Comparison of crystals of two elements by bulk modulus and longitudinal speed of sound

For 14 crystals of two elements, the table gives the bulk modulus and longitudinal speed of sound. These are calculated values, obtained with CHGNet 0.3.0 in the chgnet package.

```
crystal               bulk modulus (GPa)  longitudinal speed of sound (km/s)
SiC (zinc blende)                 219.22                               9.364
NbP (I4_1md)                      159.48                               5.723
CdSe (zinc blende)                 50.14                               3.584
AlCo (CsCl type)                  170.14                               6.311
GeC (rock salt)                   285.71                               7.732
Rb2Te (antifluorite)                9.26                               2.079
CdO (rock salt)                   104.07                               4.371
TlAs (zinc blende)                 31.17                               2.163
MgS (wurtzite)                     42.42                               5.483
CuAu (P4/mmm)                     135.55                               3.297
PtSi2 (Pnnm)                      160.46                               4.797
MoC (rock salt)                   316.01                               6.256
ZrV (CsCl type)                   140.78                               5.207
SnSe (rock salt)                   46.30                               2.911
```

Of all entries, SiC has the highest longitudinal speed of sound (9.364 km/s) and Rb2Te has the lowest longitudinal speed of sound (2.079 km/s). Crystals with a higher bulk modulus tend to have a higher longitudinal speed of sound as well, though the trend has exceptions.

There are exceptions, CuAu among them. Its bulk modulus (135.55 GPa) is higher than that of MgS (42.42 GPa), while its longitudinal speed of sound (3.297 km/s) is lower than that of MgS (5.483 km/s). Likewise, MoC has a higher bulk modulus than SiC (316.01 GPa and 219.22 GPa), while its longitudinal speed of sound of 6.256 km/s is lower than the 9.364 km/s found for SiC. If you separate out the 3 crystals that contain carbon, their mean longitudinal speed of sound comes to 7.784 km/s. The remaining crystals have a mean of 4.175 km/s.